For 8 crystals that contain strontium, density and volume per atom were calculated with PBE in the unnamed plane-wave code and are tabulated below. Unlike the other columns, the mean atomic mass follows from the formula alone.

```
crystal	structure	density (g/cm³)	mean atomic mass (u)	volume per atom (Å³)
SrTlW	P4/mmm	7.648	158.6	34.4
Sr2Tl	I4_1/amd	4.474	126.5	47.0
SrHfSn3	R-3m	6.154	124.4	33.6
Sr2In	P6/mmm	4.577	96.7	35.1
Sr3Ru	Cu3Au type	4.630	91.0	32.6
Sr3Br	P4/mmm	2.944	85.7	48.3
Sr2Ca	antifluorite	1.897	71.8	62.8
SrPd2B3	Pma2	7.288	55.5	12.6
```

Of all entries, Sr2Ca has the largest volume per atom, at 62.8 Å³, and SrPd2B3 the smallest, at 12.6 Å³. Broadly, a crystal with a higher density has a smaller volume per atom.

An exception: SrTlW has the higher density (7.648 g/cm³ against 4.630 g/cm³ for Sr3Ru) but a larger volume per atom (34.4 Å³ against 32.6 Å³). SrTlW has the larger volume per atom, yet it is denser than Sr3Ru. This is because its atoms are heavier on average (158.6 u against 91.0 u).